8 point defects in crystals that contain molybdenum were calculated with PBE+D3(BJ) in GPAW. The table gives their change in volume per atom and maximum atomic spin moment.

| crystal | crystal structure | defect | change in volume (%) | max. spin moment of an atom (μB) |
|---|---|---|---|---|
| VMoS4 | P-6m2 | Nb-doped, cell of 24 atoms | 1.71 | 0.75 |
| V2Mo2Se3S5 | P3m1 | 11.1% As | -0.98 | 0.77 |
| MoTe4Br | P-1 | Bi-doped, cell of 24 atoms | 0.30 | 0.30 |
| MoSe2 | P6_3/mmc | Fe-doped, −2% biaxial strain in the (0001) plane, cell of 24 atoms | -0.36 | 1.83 |
| TaMoSe2S2 | P-6m2 | Fe-doped, −3% biaxial strain in the (0001) plane, cell of 24 atoms | -1.26 | 1.54 |
| VMoTe2S2 | P-6m2 | 25% Cl | 1.77 | 0.69 |
| VMoSe2S2 | P-6m2 | W-doped, +2.4% biaxial strain in the (0001) plane, cell of 24 atoms | 0.16 | 0.85 |
| VMoSeS3 | P3m1 | Sc-doped, cell of 24 atoms | 2.34 | 0.00 |

As a rule, the entries with larger maximum atomic spin moments show smaller changes in volume per atom. Compare Nb-doped VMoS4 with Bi-doped MoTe4Br: maximum atomic spin moment 0.75 μB and 0.30 μB, change in volume per atom 1.71 % and 0.30 %. Here the larger maximum atomic spin moment comes with the larger change in volume per atom. For the remaining entries the mean change in volume per atom is -0.44 %, against 1.00 % for the 5 that contain vanadium.